Using B3LYP as implemented in PySCF, we computed the minimum direct gaps of 13 crystals of space group P3m1. The table below summarizes these values. The crystal structures used here had been relaxed beforehand with a different method, PBEsol. The mean atomic mass listed here is fixed by the formula and is therefore not an outcome of the calculations.

```
crystal   minimum direct gap (eV)  mean atomic mass (u)
LaYO3                       6.381                 55.16
AlGa2P3                     3.208                 43.23
Zn2SeS                      2.882                 60.45
AlInP2                      2.864                 50.94
ScCuS2                      2.834                 43.16
B2PN                        2.579                 16.65
Al3SbAs2                    1.958                 58.76
Y2CdSe4                     1.647                 86.59
Cd2HgS3                     1.572                 86.93
AlGa2Sb3                    1.306                 88.62
Cd2HgTe3                    1.211                134.70
Cd2HgSe3                    0.988                110.39
HgCdSe2                     0.791                117.74
```

Crystals with a larger minimum direct gap tend to have a lower mean atomic mass. Compare LaYO3 with B2PN. The minimum direct gap is larger for LaYO3 (6.381 eV against 2.579 eV), but the mean atomic mass of LaYO3 is higher (55.16 u against 16.65 u).